**Results: density and mean nearest-neighbour distance of crystals of space group I4/mmm that contain oxygen**

For 9 crystals of space group I4/mmm that contain oxygen, we calculated the density and mean nearest-neighbour distance with PET-MAD-S 1.6 in UPET, and the results are collected below. The mean atomic mass was worked out from the formula of each crystal, not from the calculations.

| crystal | density (g/cm³) | mean nearest-neighbour distance (Å) | mean atomic mass (u) |
|---|---|---|---|
| Ba3PtO4 | 7.7 | 2.31 | 83.88 |
| Ba3PdO4 | 6.7 | 2.31 | 72.80 |
| RbAgO | 4.8 | 2.31 | 69.78 |
| KAgO | 4.1 | 2.26 | 54.32 |
| Ba3NiO4 | 6.4 | 2.21 | 66.83 |
| Sr2ZrO4 | 5.1 | 2.17 | 47.21 |
| Ti3Bi4O12 | 8.2 | 2.03 | 61.66 |
| Ca2GeO4 | 4.4 | 1.98 | 30.97 |
| Ta2O5 | 5.6 | 1.90 | 63.13 |

The mean atomic mass and the mean nearest-neighbour distance go roughly together in this table, in that a higher mean atomic mass usually comes with a larger mean nearest-neighbour distance. This does not hold for Ta2O5 and Sr2ZrO4. The mean atomic mass of Ta2O5 is higher (63.13 u against 47.21 u), but its mean nearest-neighbour distance of 1.90 Å is smaller than the 2.17 Å of Sr2ZrO4.